## Computed band gaps for crystals that contain calcium

Using WC in FLEUR MaX-R8.1, we calculated the band gaps of 10 crystals that contain calcium, and the results are collected in the table below. The crystal structures had already been relaxed with LDA before these calculations were made. The mean atomic mass in the table is not a calculated result, but follows directly from each formula.

| crystal | structure | band gap (eV) | mean atomic mass (u) |
|---|---|---|---|
| CaAg3 | I4/mmm | 0.000 | 91 |
| CaAgAs | P6_3/mmc | 0.000 | 74 |
| CaSnO3 | cubic perovskite | 2.073 | 41 |
| CaSnO3 | R3m | 1.776 | 41 |
| CaSnO3 | P4mm | 1.770 | 41 |
| CaSnO3 | Amm2 | 1.712 | 41 |
| CaBe2Ge2 | P4/nmm | 0.000 | 41 |
| SrCaZr2O6 | Imm2 | 3.751 | 41 |
| CaClF | half-Heusler | 6.186 | 32 |
| CaF2 | fluorite | 7.604 | 26 |

As a loose trend, the mean atomic mass is lower in those crystals whose band gap is larger.

WC generally underestimates band gaps compared with measured values.